## Computed change in volume per atom, density of states near the Fermi level and distance to the site's neighbours for point defects in crystals that contain silicon

Using VASP 6.6.1, the change in volume per atom, density of states near the Fermi level and distance to the site's neighbours were calculated at the r2SCAN level for 6 point defects in crystals that contain silicon, and the values are summarised in the following table.

```
crystal   crystal structure                      defect  change in volume (%)  DOS within 0.4 eV of the Fermi level (states/eV per atom)  mean distance to neighbours (Å)
CoNi3Si2             Pmc2_1  Sb-doped, cell of 24 atoms                 3.980                                                      0.480                            2.512
Pd2Si                 P-62m  Zn-doped, cell of 27 atoms                 0.788                                                      0.284                            2.545
Nb2MoSi6               C222                      25% Ta                -0.145                                                      0.281                            2.681
NiSi                   Pmmn                    12.5% Al                 0.767                                                      0.200                            2.411
Si2GeC                 P3m1   N-doped, cell of 32 atoms                 0.562                                                      0.148                            2.093
Si3C                   C2/m   B-doped, cell of 32 atoms                 0.237                                                      0.075                            1.706
```

A higher density of states near the Fermi level is, on the whole, accompanied by a larger distance to the site's neighbours. Sb-doped CoNi3Si2 and Nb2MoSi6 with 25% Ta depart from this pattern: with 0.480 states/eV per atom against 0.281 states/eV per atom, Sb-doped CoNi3Si2 has the higher density of states near the Fermi level, yet its distance to the site's neighbours of 2.512 Å is smaller than the 2.681 Å found for Nb2MoSi6 with 25% Ta. At 2.681 Å, the distance to the site's neighbours of Nb2MoSi6 with 25% Ta is the largest in the set. The smallest value, 1.706 Å, belongs to B-doped Si3C.